Calculated electron affinity, minimum direct gap and ionisation energy for films that contain phosphorus

The electron affinity, minimum direct gap and ionisation energy in this table come from HSE06@PBE calculations in GPAW and cover 12 films that contain phosphorus. I used structures that had already been relaxed with r2SCAN.

```json
[
  {"crystal": "Al2AsP(110)", "crystal structure": "Pmn2_1", "film": "3.4 Å", "electron affinity (eV)": 2.75, "minimum direct gap (eV)": 3.48, "ionisation energy (eV)": 6.2},
  {"crystal": "Al3Ga2P5(010)", "crystal structure": "Cm", "film": "3.9 Å", "electron affinity (eV)": 3.45, "minimum direct gap (eV)": 3.07, "ionisation energy (eV)": 6.4},
  {"crystal": "Ga2InP3(110)", "crystal structure": "Cmc2_1", "film": "3.9 Å", "electron affinity (eV)": 3.19, "minimum direct gap (eV)": 2.98, "ionisation energy (eV)": 6.1},
  {"crystal": "Ga4InP5(010)", "crystal structure": "Cm", "film": "3.9 Å", "electron affinity (eV)": 3.43, "minimum direct gap (eV)": 2.77, "ionisation energy (eV)": 6.0},
  {"crystal": "AlGaAsP(11-20)", "crystal structure": "P3m1", "film": "7.9 Å", "electron affinity (eV)": 3.46, "minimum direct gap (eV)": 2.39, "ionisation energy (eV)": 5.8},
  {"crystal": "AlGa3As2P2(010)", "crystal structure": "Cm", "film": "7.9 Å", "electron affinity (eV)": 3.83, "minimum direct gap (eV)": 2.27, "ionisation energy (eV)": 5.7},
  {"crystal": "GaInP2(11-20)", "crystal structure": "R3m", "film": "8.0 Å", "electron affinity (eV)": 3.68, "minimum direct gap (eV)": 2.25, "ionisation energy (eV)": 5.7},
  {"crystal": "Li4PH(001)", "crystal structure": "I4_1/a", "film": "12.1 Å", "electron affinity (eV)": 1.77, "minimum direct gap (eV)": 2.24, "ionisation energy (eV)": 3.8},
  {"crystal": "AlB3P2N2(010)", "crystal structure": "Cm", "film": "6.1 Å", "electron affinity (eV)": 3.51, "minimum direct gap (eV)": 2.06, "ionisation energy (eV)": 5.3},
  {"crystal": "Al5SbAs3P(010)", "crystal structure": "Cm", "film": "8.1 Å", "electron affinity (eV)": 3.89, "minimum direct gap (eV)": 1.85, "ionisation energy (eV)": 5.7},
  {"crystal": "ZnSiAsP(010)", "crystal structure": "Cc", "film": "7.7 Å", "electron affinity (eV)": 4.31, "minimum direct gap (eV)": 1.56, "ionisation energy (eV)": 5.7},
  {"crystal": "Al2GaInSb2P2(010)", "crystal structure": "Cm", "film": "6.2 Å", "electron affinity (eV)": 4.18, "minimum direct gap (eV)": 1.35, "ionisation energy (eV)": 5.3}
]
```

Minimum direct gap ranges from 1.35 eV for Al2GaInSb2P2(010) up to 3.48 eV for Al2AsP(110). On the whole, ionisation energy rises with minimum direct gap in this table, with some exceptions. One case against the trend: for Li4PH(001) the minimum direct gap is 2.24 eV and the ionisation energy is 3.8 eV, for ZnSiAsP(010) the minimum direct gap is 1.56 eV and the ionisation energy is 5.7 eV. The larger minimum direct gap here comes with the lower ionisation energy. I would not tell GaInP2(11-20) and Li4PH(001) apart by minimum direct gap (2.25 eV and 2.24 eV), but their ionisation energy values, 5.7 eV and 3.8 eV, differ clearly.